**Films with (100) faces: density of states near the Fermi level, surface energy and work function**

The table below lists the density of states near the Fermi level, surface energy and work function of 13 films with (100) faces, all calculated with PBE in VASP.

| crystal | crystal structure | film | DOS within 0.2 eV of the Fermi level (states/eV per atom) | surface energy (J/m²) | work function (eV) |
|---|---|---|---|---|---|
| Ba4BiSb(100) | I4mm | 8.0 Å | 0.806 | 0.4 | 2.6 |
| LaScTe(100) | P4/nmm | 6.7 Å | 1.333 | 0.8 | 3.0 |
| Ti2N(100) | rutile | 5.0 Å | 1.529 | 2.6 | 3.3 |
| Hf3CN2(100) | C2/m | 9.7 Å | 0.455 | 3.4 | 3.4 |
| Ti3MoN2(100) | Imm2 | 4.2 Å | 0.881 | 1.7 | 3.4 |
| TaGa3(100) | I4/mmm | 3.8 Å | 0.776 | 1.5 | 3.9 |
| Nb2CN(100) | Imm2 | 7.5 Å | 0.723 | 2.7 | 4.0 |
| Ga3AsN2(100) | I-4m2 | 5.3 Å | 0.155 | 0.9 | 4.2 |
| Co2Cu(100) | I4/mmm | 3.8 Å | 1.211 | 2.1 | 4.2 |
| PdPtSn8(100) | C222 | 9.8 Å | 0.406 | 0.7 | 4.2 |
| AlNiCu(100) | Imm2 | 6.9 Å | 0.576 | 1.8 | 4.3 |
| NbW3C4(100) | Imm2 | 5.9 Å | 0.604 | 3.3 | 4.3 |
| Pd4S(100) | P-42_1c | 10.4 Å | 0.870 | 1.3 | 4.8 |

Of all the crystals in the table, Hf3CN2(100) has the highest surface energy at 3.4 J/m², while Ba4BiSb(100) has the lowest surface energy at 0.4 J/m². Sorting by surface energy leaves the work function scattered without a clear pattern.